For 14 crystals of space group P3m1, we collect here the shear modulus, elastic constant C11 and transverse speed of sound as calculated with PET-OMat-S using UPET.

\begin{tabular}{lrrr}
\hline
crystal & shear modulus (GPa) & C11 (GPa) & transverse speed of sound (km/s) \\
\hline
Ti2VCN2 & 156.1 & 473.77 & 5.4 \\
ZrTi3Nb2N6 & 129.0 & 416.64 & 4.4 \\
WMoSiC & 139.5 & 390.18 & 3.6 \\
TiNbC & 58.5 & 337.33 & 3.1 \\
CoPdPt & 78.8 & 324.81 & 2.4 \\
TaWMoP3 & 136.9 & 324.37 & 3.7 \\
CoNi2Cu2Rh & 79.3 & 319.22 & 2.9 \\
CuAgRu & 59.9 & 290.32 & 2.4 \\
Ti3Ta5C4 & 24.2 & 269.44 & 1.5 \\
CoPdRuSi6 & 40.5 & 195.30 & 2.7 \\
NiCuSbAs & 28.8 & 144.27 & 1.9 \\
Zn3Cd2CuO6 & 27.7 & 144.06 & 2.2 \\
Zn6TeSe4S & 26.7 & 95.30 & 2.3 \\
Mg2Hg2SeS3 & 16.9 & 73.62 & 1.8 \\
\hline
\end{tabular}

The highest elastic constant C11 in the table belongs to Ti2VCN2 (473.77 GPa), and the lowest to Mg2Hg2SeS3 (73.62 GPa). Looking down the table, the crystals with a higher elastic constant C11 mostly show a higher shear modulus as well. TiNbC does not fit this tendency: its elastic constant C11 is higher than that of CoNi2Cu2Rh (337.33 GPa against 319.22 GPa), yet its shear modulus is lower (58.5 GPa against 79.3 GPa). CoPdPt and TaWMoP3 have nearly the same elastic constant C11 (324.81 GPa and 324.37 GPa), yet their shear modulus values differ clearly, at 78.8 GPa and 136.9 GPa. Taken as a group, the 4 crystals that contain titanium show a mean elastic constant C11 of 374.29 GPa. For the remaining crystals the mean is 230.15 GPa.